The table lists bulk modulus and maximum zone-centre phonon frequency without LO shift for 15 crystals of space group C2/m, all calculated with PET-MAD-S 1.6 in UPET.

```
crystal	bulk modulus (GPa)	max. phonon at Γ, no LO shift (cm⁻¹)
Hf2SiGeO8	247.7	857
Hf2TiNbC4	241.7	702
Hf6C5	182.8	659
Y2Sc3AlN6	178.3	652
Na2AlCoO4	139.7	617
Zr2TiNbN4	227.8	515
Hg3Os4Si3	135.4	463
Li2LuBiS4	47.2	275
TiNbGa6	99.4	264
Ga6SbPS4	54.5	260
Pb3SeS2	53.2	218
Hf4CuAg	110.6	170
K5Br2Cl3	16.9	156
InCuTe2	55.5	145
K2BiSbTe4	25.2	137
```

On the whole, crystals with a higher maximum zone-centre phonon frequency without LO shift also have a higher bulk modulus, though not without exception. The trend fails for Li2LuBiS4 and Hf4CuAg. Although the maximum zone-centre phonon frequency without LO shift of Li2LuBiS4 is higher (275 cm⁻¹, against 170 cm⁻¹), its bulk modulus is lower, at 47.2 GPa against 110.6 GPa. Averaged over the 4 crystals that contain hafnium, the bulk modulus is 195.7 GPa. The remaining crystals average 93.9 GPa. Of all entries, Hf2SiGeO8 shows the highest bulk modulus (247.7 GPa) and K5Br2Cl3 the lowest (16.9 GPa). Whether every crystal here can be made is not something these calculations show. Some are purely on paper.